Point defects in crystals that contain nitrogen: calculated density of states near the Fermi level and maximum shift of a host atom

The table lists the density of states near the Fermi level and maximum shift of a host atom of 7 point defects in crystals that contain nitrogen. All values were calculated with PBEsol in VASP.

```
crystal     crystal structure                                           defect  DOS within 0.4 eV of the Fermi level (states/eV per atom)  max. shift of a host atom (Å)
Al2Ga2AsN3                 Pm       Al vacancy (3-fold site), cell of 31 atoms                                                       0.16                           0.75
La2TiMoN4               P-6m2                 C interstitial, cell of 33 atoms                                                       0.29                           0.54
Ga6AsN5                  P3m1       Ga vacancy (site 6 of 6), cell of 35 atoms                                                       0.07                           0.35
Hf4CN3                  Pm-3m       Hf vacancy (next to 6 N), cell of 31 atoms                                                       0.21                           0.08
ZrHfNbN3                 I4mm              Nb-on-Hf antisite, cell of 30 atoms                                                       0.35                           0.06
Ta3CN2                   Pmm2  C-on-N antisite (site 3 of 3), cell of 24 atoms                                                       0.27                           0.03
InN                 rock salt                      N vacancy, cell of 31 atoms                                                       0.09                           0.02
```

The maximum shift of a host atom and the density of states near the Fermi level do not appear to be related in any clear way in these data. At 0.75 Å, the maximum shift of a host atom of the Al vacancy in Al2Ga2AsN3 is the largest in the set. At 0.02 Å, that of the N vacancy in InN is the smallest.